Here are 10 films that contain selenium. We calculated their surface energy and band gap with LDA, using the unnamed code.

| crystal | crystal structure | film | surface energy (J/m²) | band gap (eV) |
|---|---|---|---|---|
| InMo3Se3(0001) | P6_3/m | 11.1 Å | 1.1 | 0.0 |
| ZnCd2Te2Se(010) | Imm2 | 4.3 Å | 0.3 | 1.4 |
| Te5Se(100) | C2 | 17.6 Å | 0.6 | 0.4 |
| In4Se3(100) | Pnnm | 12.1 Å | 0.5 | 0.2 |
| ZnCdSe2(11-20) | P3m1 | 4.1 Å | 0.4 | 2.3 |
| Bi2SeO2(100) | I4/mmm | 5.8 Å | 1.0 | 0.0 |
| Cd2HgSeS2(010) | Cm | 4.1 Å | 0.4 | 1.6 |
| Y4Te4SeS(100) | Imm2 | 4.4 Å | 0.7 | 0.0 |
| ZnCdTeSe(11-20) | R3m | 6.3 Å | 0.3 | 1.5 |
| Sc2SeS2(100) | I-4m2 | 7.5 Å | 0.6 | 0.4 |

The band gap and the surface energy mostly pull in opposite directions. The crystals with the larger band gap tend to have the lower surface energy. But look at ZnCdSe2(11-20) and ZnCd2Te2Se(010). ZnCdSe2(11-20) has the larger band gap, 2.3 eV against 1.4 eV. Yet its surface energy is higher: 0.4 J/m² against 0.3 J/m². Split the table. The 4 crystals that contain cadmium have a mean surface energy of 0.3 J/m². The others have 0.8 J/m².